**Crystals that contain nitrogen: calculated maximum zone-centre phonon frequency without LO shift, mean nearest-neighbour distance and density**

For 6 crystals that contain nitrogen I calculated the maximum zone-centre phonon frequency without LO shift, mean nearest-neighbour distance and density with PW91, running the calculations in Quantum ESPRESSO. The results are in the table that follows.

```
crystal          max. phonon at Γ, no LO shift (cm⁻¹)  mean nearest-neighbour distance (Å)  density (g/cm³)
TiN (rock salt)                                   506                               2.1235             5.37
AgAu2N (P4/mmm)                                   473                               2.1519            10.64
ScAlN2 (R-3m)                                     671                               2.1269             4.16
ZrHfN2 (P4/mmm)                                   499                               2.2829            10.37
InN (rock salt)                                   247                               2.3489             8.25
ScN (rock salt)                                   285                               2.2547             4.27
```

As a tendency, the maximum zone-centre phonon frequency without LO shift falls as the mean nearest-neighbour distance rises in this table. ScAlN2 and TiN go against this: with 2.1269 Å against 2.1235 Å, ScAlN2 has the larger mean nearest-neighbour distance, while its maximum zone-centre phonon frequency without LO shift (671 cm⁻¹) is higher than that of TiN (506 cm⁻¹). The maximum zone-centre phonon frequency without LO shift ranges from 247 cm⁻¹ for InN to 671 cm⁻¹ for ScAlN2.